We calculated the minimum direct gap, ionisation energy and electron affinity of 12 films that contain aluminium with PBEsol, using Quantum ESPRESSO, and collected the results in the table below.

| crystal | crystal structure | film | minimum direct gap (eV) | ionisation energy (eV) | electron affinity (eV) |
|---|---|---|---|---|---|
| AlGaIn4N6(010) | Cm | 10.2 Å | 0.71 | 5.269 | 4.56 |
| AlIn5As6(010) | Cm | 12.8 Å | 0.73 | 4.938 | 4.21 |
| YAl2InN4(11-20) | R3m | 4.7 Å | 1.02 | 4.357 | 3.37 |
| AlCuTe2(110) | I-42d | 8.5 Å | 1.17 | 5.027 | 4.20 |
| AlGaCu2O4(10-10) | P-3m1 | 12.6 Å | 1.44 | 4.986 | 4.03 |
| Al2GaAsP2(010) | Imm2 | 17.6 Å | 1.47 | 5.309 | 4.44 |
| AlIn2Sb2P(11-20) | P3m1 | 4.4 Å | 1.50 | 5.193 | 3.74 |
| AlAs(10-10) | – | 14 Å, As at the surface | 1.55 | 5.353 | 3.96 |
| AlGa3InP5(11-20) | R3m | 7.8 Å | 1.57 | 5.421 | 4.22 |
| AlBN2(11-20) | P3m1 | 4.3 Å | 1.93 | 4.997 | 3.17 |
| Al3Ga2As2P3(010) | Cm | 3.9 Å | 2.02 | 5.697 | 3.81 |
| Al2Ga3P5(11-20) | R3m | 3.9 Å | 2.08 | 5.764 | 3.85 |

The minimum direct gap ranged from 0.71 eV for AlGaIn4N6(010) to 2.08 eV for Al2Ga3P5(11-20). The ionisation energy tended to rise with the minimum direct gap. The comparison of AlGaCu2O4(10-10) with AlGaIn4N6(010) ran counter to this: a minimum direct gap of 1.44 eV against 0.71 eV came with an ionisation energy of 4.986 eV against 5.269 eV, so the ionisation energy of AlGaCu2O4(10-10) was lower. AlBN2(11-20) and Al2GaAsP2(010) formed a further exception: the minimum direct gap of AlBN2(11-20) was larger (1.93 eV against 1.47 eV), whereas its ionisation energy was lower (4.997 eV against 5.309 eV). A mean minimum direct gap of 1.11 eV was found for the 5 crystals that contain indium, and one of 1.67 eV for the rest.